SIESTA was used to calculate minimum direct gap, density and volume per atom at the PBE level for 7 crystals of space group P-3m1, and the table reports the values obtained. The mean atomic mass follows from the chemical formula and is therefore not an output of the calculations.

| crystal | minimum direct gap (eV) | density (g/cm³) | mean atomic mass (u) | volume per atom (Å³) |
|---|---|---|---|---|
| Sc2AlN3 | 1.9 | 4.18 | 26 | 10.533 |
| AlIn2N3 | 0.9 | 7.08 | 50 | 11.677 |
| YScF6 | 5.7 | 3.75 | 31 | 13.731 |
| Ba3Nb2ZnO9 | 2.9 | 6.31 | 54 | 14.161 |
| Y2SO2 | 3.4 | 4.83 | 48 | 16.626 |
| SrMg2Sb2 | 1.5 | 4.06 | 76 | 31.032 |
| CdPb2Te3 | 0.9 | 7.52 | 152 | 33.460 |

In general, where the volume per atom is larger, the mean atomic mass is higher too. Compare YScF6 (volume per atom 13.731 Å³, mean atomic mass 31 u) with AlIn2N3 (volume per atom 11.677 Å³, mean atomic mass 50 u). Here the crystal with the larger volume per atom has the lower mean atomic mass. The largest value of volume per atom is found for CdPb2Te3, the smallest for Sc2AlN3. The two values are 33.460 Å³ and 10.533 Å³.